For 7 crystals of space group P-6m2, the maximum atomic spin moment and formation energy were calculated with PBE in GPAW. The results are given in the following table.

| crystal | max. spin moment of an atom (μB) | formation energy (eV/atom) |
|---|---|---|
| BaCaMn2O6 | 2.701 | -2.13 |
| V2Te2S | 1.659 | -0.40 |
| AlCo6W | 1.040 | -0.10 |
| MnZnAl9Mo | 1.529 | -0.04 |
| CoCu2Se3 | 1.638 | -0.04 |
| NiPd | 0.825 | 0.09 |
| RuBC | 0.832 | 0.52 |

The maximum atomic spin moment tends to decrease as the formation energy increases. Crystals whose formation energy is higher mostly show a smaller maximum atomic spin moment. The tendency is not followed by CoCu2Se3 and AlCo6W. Here CoCu2Se3 has the higher formation energy, -0.04 eV/atom compared with -0.10 eV/atom, while its maximum atomic spin moment of 1.638 μB is larger than the value of 1.040 μB for AlCo6W. The maximum atomic spin moment ranges from 0.825 μB for NiPd to 2.701 μB for BaCaMn2O6.